A computational survey of electron affinity and minimum direct gap in films that contain gallium

We report the electron affinity and minimum direct gap of 11 films that contain gallium, calculated at the PBEsol level with GPAW.

| crystal | crystal structure | film | electron affinity (eV) | minimum direct gap (eV) |
|---|---|---|---|---|
| KGaF4(100) | I-4m2 | 7.4 Å | 3.586 | 4.99 |
| GaF3(10-10) | R-3c | 4.3 Å | 5.666 | 4.25 |
| Ga2S3(010) | Cc | 12.8 Å | 4.246 | 1.68 |
| GaP(110) | zinc blende | 15.6 Å | 4.294 | 1.65 |
| AlGa2As2P(100) | I-4m2 | 7.9 Å | 4.099 | 1.54 |
| GaAlAs2(11-20) | R3m | 16.1 Å | 4.287 | 1.14 |
| GaTlTe2(101) | I4/mcm | 7.9 Å | 3.937 | 1.11 |
| AlGaBi2(11-20) | P3m1 | 8.9 Å | 3.860 | 0.76 |
| Ga2In2SbAs3(010) | Cm | 10.6 Å | 4.161 | 0.66 |
| Al2Ga3Sb5(100) | Imm2 | 8.7 Å | 4.098 | 0.59 |
| Ga3In2SbAs4(010) | Cm | 6.3 Å | 4.703 | 0.57 |

The data provide no clear evidence of a correlation between the minimum direct gap and the electron affinity. Among the 3 crystals that contain antimony, the mean minimum direct gap is 0.61 eV. The remaining crystals have a mean of 2.14 eV.